A table of crystals of space group R3m that contain phosphorus with their minimum direct gaps

We consider 11 crystals of space group R3m that contain phosphorus. Their minimum direct gaps, given in the table, are results of WC calculations carried out in SIESTA. The crystal structures used here had previously been relaxed with r2SCAN. It should be kept in mind that the mean atomic mass follows from the formula alone and is not a computed result.

| crystal | mean atomic mass (u) | minimum direct gap (eV) |
|---|---|---|
| AlIn3As2P2 | 72.9 | 0.46 |
| ZnIn4P4S | 68.1 | 0.58 |
| GaIn3P4 | 67.3 | 0.53 |
| Ga2In2AsP3 | 67.1 | 0.27 |
| InSiP | 58.0 | 0.79 |
| Al2In2AsP3 | 56.4 | 0.95 |
| AlGaIn2P4 | 56.3 | 0.96 |
| AlGa3As2P2 | 56.0 | 1.18 |
| Al2GaIn2P5 | 50.8 | 1.15 |
| GaSiP | 42.9 | 1.26 |
| AlSiP | 28.7 | 1.80 |

Among these crystals, AlSiP has the largest minimum direct gap and Ga2In2AsP3 the smallest. In most cases, the crystals whose mean atomic mass is higher are those whose minimum direct gap is smaller.

One exception is ZnIn4P4S. Its mean atomic mass of 68.1 u exceeds the 67.1 u of Ga2In2AsP3, while its minimum direct gap, at 0.58 eV, is larger than that of Ga2In2AsP3, at 0.27 eV. The series AlSiP 1.80 eV, GaSiP 1.26 eV, InSiP 0.79 eV differs only in one element, taken from successive rows of the same group. Along it, the minimum direct gap decreases throughout.